Here are the calculated maximum shift of a host atom and density of states near the Fermi level of 6 indium interstitials. Method: r2SCAN, run in the unnamed plane-wave code.

| crystal | crystal structure | defect | max. shift of a host atom (Å) | DOS within 0.4 eV of the Fermi level (states/eV per atom) |
|---|---|---|---|---|
| In5As4N | R3m | In interstitial, cell of 31 atoms | 3.2 | 0.10 |
| Ga3InSb2As2 | Pmm2 | In interstitial, cell of 33 atoms | 0.3 | 0.18 |
| Hf2InN | P6_3/mmc | In interstitial, cell of 33 atoms | 0.9 | 0.33 |
| In2Ir | antifluorite | In interstitial, cell of 25 atoms | 2.8 | 0.39 |
| La4InTe3 | I4/mmm | In interstitial, cell of 33 atoms | 0.4 | 0.49 |
| Sc6In2O | Fm-3m | In interstitial, cell of 37 atoms | 1.3 | 0.99 |

Knowing the maximum shift of a host atom of a crystal here does not tell much about its density of states near the Fermi level. The maximum shift of a host atom is largest for the In interstitial in In5As4N, with 3.2 Å, and smallest for the In interstitial in Ga3InSb2As2, with 0.3 Å.